**Data for crystals of space group P-31m: elastic constant C44 and density**

Values of elastic constant C44 and density are given for 12 crystals of space group P-31m. They were obtained from PBEsol calculations run in the unnamed code. Mean atomic mass: computed from the formula, independent of the calculations.

```
crystal   C44 (GPa)  density (g/cm³)  mean atomic mass (u)
Ta2N          175.0             15.9                125.30
FeCo8Ni3       94.3              9.3                 58.62
Ta2C          160.4             15.2                124.64
Ni2Ir7        166.6             20.2                162.55
MgPb2Br6       18.8              5.4                102.01
Ti2N           85.7              5.1                 36.58
SrSb2O6        40.0              5.4                 47.46
Y6O            29.8              4.9                 78.49
Ag2Pd7         47.1             11.8                106.74
MgSn2Br6       18.2              4.5                 82.35
V6CN2         146.0              6.2                 38.41
CaRh2O6        43.5              5.1                 37.99
```

Crystals with a higher elastic constant C44 tend to have a higher density. Counter to this, Ti2N combines a higher elastic constant C44 than MgPb2Br6 (85.7 GPa against 18.8 GPa) with a lower density (5.1 g/cm³ against 5.4 g/cm³). No crystal in the table exceeds Ta2N in elastic constant C44 (175.0 GPa), and none falls below MgSn2Br6 (18.2 GPa).